Calculated values of electron affinity, minimum direct gap and ionisation energy for films that contain silicon

For 8 films that contain silicon, the electron affinity, minimum direct gap and ionisation energy were calculated with HSE06@PBE using GPAW. The results are given in the table below. Structural relaxation had been carried out beforehand with PBE, and those structures were used without change.

```
crystal	crystal structure	film	electron affinity (eV)	minimum direct gap (eV)	ionisation energy (eV)
LiSi2N3(110)	Cmc2_1	9.2 Å	1.483	5.18	6.42
SiGeN2O(100)	P2_1	4.8 Å	3.876	4.08	7.83
SiGeO4(010)	Cmmm	12.4 Å	5.276	3.92	9.16
SiGe5(010)	Imm2	6.0 Å, H-capped	3.216	2.11	5.09
SiGe(11-20)	wurtzite	11.9 Å, H-capped	3.115	2.05	4.85
SiGe3(10-10)	P6_3mc	7.0 Å, H-capped	3.282	1.73	4.94
Si3Ge(100)	P2/m	12.8 Å, H-capped	3.534	1.63	5.01
Si4GeSn(100)	Imm2	8.1 Å, H-capped	3.244	1.58	4.82
```

The largest minimum direct gap in the set belonged to LiSi2N3(110), at 5.18 eV, while Si4GeSn(100) had the smallest minimum direct gap, at 1.58 eV. The ionisation energy tended to be higher where the minimum direct gap was larger, with some exceptions. The trend was broken by LiSi2N3(110) and SiGeO4(010): although the minimum direct gap was larger for LiSi2N3(110) (5.18 eV) than for SiGeO4(010) (3.92 eV), the ionisation energy of LiSi2N3(110) was lower, at 6.42 eV against 9.16 eV.